Band gaps of crystals of space group Pmc2_1

We calculated the band gaps of 6 crystals of space group Pmc2_1 with PBE+D3, running the calculations in ABINIT 10.8.3. The table gathers the results. The geometry of each crystal comes from an earlier relaxation with PBEsol, a separate method. The mean atomic mass in the table is not a result of the calculations. It follows directly from the chemical formula.

```
crystal	mean atomic mass (u)	band gap (eV)
InAlN2	42.45	1.43
AlInP2	50.94	1.52
InAlSb2	96.33	0.56
Li2BrCl	32.31	5.35
GaAlP2	39.66	1.45
Cu2BrCl	60.61	0.62
```

Start by finding the ends of the range. Li2BrCl has the largest band gap in the table, 5.35 eV, and InAlSb2 has the smallest band gap, 0.56 eV. Sort the rows by mean atomic mass and the band gap mostly drops as you go, so a higher mean atomic mass usually means a smaller band gap. Not every pair follows this rule. AlInP2 has a higher mean atomic mass than InAlN2 (50.94 u against 42.45 u), yet its band gap is larger: 1.52 eV against 1.43 eV.